# Crystals that contain indium and their calculated estimated Vickers hardness, transverse speed of sound and elastic constant C11

For this numerical experiment the estimated Vickers hardness, transverse speed of sound and elastic constant C11 of 7 crystals that contain indium were calculated with optB88-vdW, using SIESTA 5.4.2, and the results are collected in the following table.

\begin{tabular}{lrrr}
\hline
crystal & estimated Vickers hardness (GPa) & transverse speed of sound (km/s) & C11 (GPa) \\
\hline
In4Sb3P (P-43m) & 3.01 & 1.954 & 60.3 \\
InAs (zinc blende) & 3.58 & 2.119 & 68.9 \\
GaInSb2 (P-4m2) & 3.18 & 1.992 & 71.0 \\
InP (zinc blende) & 4.55 & 2.587 & 86.2 \\
GaInSbP (R3m) & 4.32 & 2.414 & 95.6 \\
GaInAs2 (P-4m2) & 4.34 & 2.361 & 97.2 \\
InBSbP (R3m) & 6.43 & 2.897 & 127.2 \\
\hline
\end{tabular}

A general tendency emerges from the data, in that a higher elastic constant C11 is usually found in crystals with a higher estimated Vickers hardness. Not all crystals follow the trend, as InAs and GaInSb2 show. The estimated Vickers hardness is higher for InAs (3.58 GPa versus 3.18 GPa), but the elastic constant C11 of InAs, 68.9 GPa, is lower than that of GaInSb2, 71.0 GPa. The elastic constant C11 spans a range from 60.3 GPa for In4Sb3P up to 127.2 GPa for InBSbP.